For 10 crystals that contain magnesium we calculated the minimum direct gaps with PBEsol, using CP2K 2026.2, and the results are collected in the following table. The calculations start from structures that had already been relaxed with PBE. The mean atomic mass in the table is not a result of the calculations. It follows directly from the formula. Whether all of these crystals can be made is not something these calculations can answer, and some of them have so far only been described on paper.

| crystal | structure | mean atomic mass (u) | minimum direct gap (eV) |
|---|---|---|---|
| Mg2SiGeO6 | R3 | 25 | 4.4 |
| MgZnO2 | Pmn2_1 | 30 | 1.5 |
| MgZn3Cd2O6 | R3 | 45 | 0.5 |
| Mg2HfSiO6 | R3 | 35 | 4.8 |
| MgZn2HgTe4 | Cm | 108 | 0.4 |
| MgZnCd2S2O2 | Amm2 | 51 | 0.9 |
| MgHf2ZnO6 | R3 | 54 | 4.3 |
| MgPdO2 | Pmna | 41 | 1.1 |
| MgSiO3 | C2/m | 20 | 4.6 |
| Mg4Si2GeSnN8 | P1 | 29 | 2.8 |

Of the crystals in the table, Mg2HfSiO6 has the largest minimum direct gap, at 4.8 eV, and MgZn2HgTe4 has the smallest minimum direct gap, at 0.4 eV. The mean atomic mass and the minimum direct gap mostly move in opposite directions here.

Not every pair fits. MgHf2ZnO6 has a mean atomic mass of 54 u and MgPdO2 one of 41 u, so the mean atomic mass of MgHf2ZnO6 is higher, but the minimum direct gap of MgHf2ZnO6 is larger: 4.3 eV, compared with 1.1 eV for MgPdO2. The 4 crystals that contain silicon have a mean minimum direct gap of 4.2 eV, the others one of 1.4 eV.